Computed lattice parameter a, transverse speed of sound and minimum direct gap of selected crystals of space group P3m1 that contain antimony

The table lists the lattice parameter a, transverse speed of sound and minimum direct gap of 12 crystals of space group P3m1 that contain antimony, calculated with r2SCAN in VASP 6.6.1.

```
crystal     a (Å)  transverse speed of sound (km/s)  minimum direct gap (eV)
AlBSbP      3.767                               4.0                      1.4
AlInSbP     4.261                               2.7                      0.4
AlGa2SbAs2  4.123                               2.9                      0.2
GaIn2SbP2   4.229                               2.6                      0.4
Al4SbAs2P   4.053                               3.4                      0.9
Al2GaSbP2   4.024                               3.5                      0.3
Al3BiSbAs   4.292                               2.6                      0.3
Al3SbP2     4.028                               3.7                      1.2
Al2GaSb3    4.362                               2.7                      0.9
AlInSbAs    4.303                               2.5                      0.3
AlIn2Sb3    4.545                               2.2                      0.5
AlGa2SbP2   4.014                               3.3                      0.2
```

In most cases, the lattice parameter a is smaller where the transverse speed of sound is higher. Al3SbP2 runs against this: its transverse speed of sound is higher than that of AlGa2SbP2 (3.7 km/s against 3.3 km/s), yet its lattice parameter a is larger (4.028 Å against 4.014 Å). AlBSbP has the highest transverse speed of sound in the table (4.0 km/s), and AlIn2Sb3 has the lowest transverse speed of sound (2.2 km/s).